The following table contains calculated values of the density and volume per atom for 11 crystals of three elements. The calculations were carried out in MACE with MACE-MPA-0. Unlike the other columns, the mean atomic mass was not calculated but derived from the formula.

| crystal | structure | density (g/cm³) | mean atomic mass (u) | volume per atom (Å³) |
|---|---|---|---|---|
| Si2GeN4 | P2_1/m | 3.898 | 26.40 | 11.247 |
| CoCO3 | R-3c | 4.026 | 23.79 | 9.811 |
| V3Ga3N8 | P-6 | 4.214 | 33.86 | 13.344 |
| Al3In2N5 | R-3m | 6.152 | 38.06 | 10.273 |
| CaOsO3 | I4/mcm | 7.705 | 55.66 | 11.995 |
| CeIn5Rh | P4/mmm | 8.089 | 116.73 | 23.963 |
| HoFe2Sn2 | I4/mmm | 8.659 | 102.81 | 19.716 |
| TbGaAg2 | Heusler | 9.124 | 111.10 | 20.219 |
| Hf2CN | P4/mmm | 13.334 | 95.75 | 11.924 |
| MnNi6Pt5 | P4/mmm | 14.456 | 115.21 | 13.234 |
| CoW6Mo | P-6m2 | 16.684 | 157.24 | 15.649 |

For most entries, a larger volume per atom is accompanied by a higher mean atomic mass. This does not hold for V3Ga3N8 and Hf2CN. The volume per atom of V3Ga3N8 is larger (13.344 Å³ against 11.924 Å³), but its mean atomic mass is lower (33.86 u against 95.75 u). Averaged over the 4 crystals that contain nitrogen, the volume per atom is 11.697 Å³, and averaged over the others, 16.370 Å³.